## Work function and density of states near the Fermi level of films that contain scandium

This brief covers 9 films that contain scandium. For each, it gives work function and density of states near the Fermi level. The values come from r2SCAN calculations run in VASP 6.6.1.

```
crystal          crystal structure    film  work function (eV)  DOS within 0.2 eV of the Fermi level (states/eV per atom)
ScH2(110)                 fluorite   6.7 Å                2.04                                                      0.260
Sc2Sb(101)                  P4/nmm   7.3 Å                2.49                                                      0.941
ScTe(11-20)              NiAs type  14.1 Å                3.36                                                      0.741
Sc5NiAg4(110)               P4/mmm   9.3 Å                3.50                                                      0.917
Sc2AlSi2(100)               P4/mbm  13.1 Å                3.57                                                      0.439
Sc4GaPt3(11-20)               R-3m   9.3 Å                3.66                                                      0.647
Sc2Al(10-10)              P6_3/mmc   8.4 Å                3.71                                                      0.733
Sc5As4Se(110)                 I4/m   6.0 Å                3.78                                                      0.392
ScOs2(10-10)              P6_3/mmc   4.5 Å                3.85                                                      1.306
```

There is no clear pattern between the density of states near the Fermi level and the work function in this data. ScOs2(10-10) has the largest work function in the table: 3.85 eV. ScH2(110) has the smallest: 2.04 eV.